**Films with (110) faces: calculated mean nearest-neighbour distance, surface energy and work function**

For 8 films with (110) faces, we calculated the mean nearest-neighbour distance, surface energy and work function with PBEsol, using VASP. The results are collected in the table below.

| crystal | crystal structure | film | mean nearest-neighbour distance (Å) | surface energy (J/m²) | work function (eV) |
|---|---|---|---|---|---|
| TiTaRu2(110) | Heusler | 4.4 Å | 2.536 | 2.429 | 4.437 |
| CoNi(110) | P4/mmm | 6.9 Å | 2.368 | 2.772 | 4.855 |
| LiLu2Pt(110) | Heusler | 4.8 Å | 2.781 | 1.130 | 3.397 |
| PtReTe2S2(110) | Imm2 | 10.2 Å | 2.418 | 0.445 | 5.029 |
| YNbPd(110) | I4mm | 9.1 Å | 2.653 | 1.393 | 3.360 |
| NiCuSi(110) | half-Heusler | 3.8 Å | 2.285 | 1.575 | 4.601 |
| ScZrGa2(110) | Pmmm | 9.6 Å | 2.841 | 1.433 | 3.985 |
| TaWO4(110) | I4_1md | 4.9 Å | 1.922 | 1.637 | 4.649 |

In general, the work function is smaller where the mean nearest-neighbour distance is larger, with some exceptions. An example that departs from the trend is PtReTe2S2(110). Its mean nearest-neighbour distance of 2.418 Å lies above the 2.285 Å of NiCuSi(110), yet its work function is larger: 5.029 eV against 4.601 eV. The mean nearest-neighbour distance ranges from 1.922 Å for TaWO4(110) to 2.841 Å for ScZrGa2(110).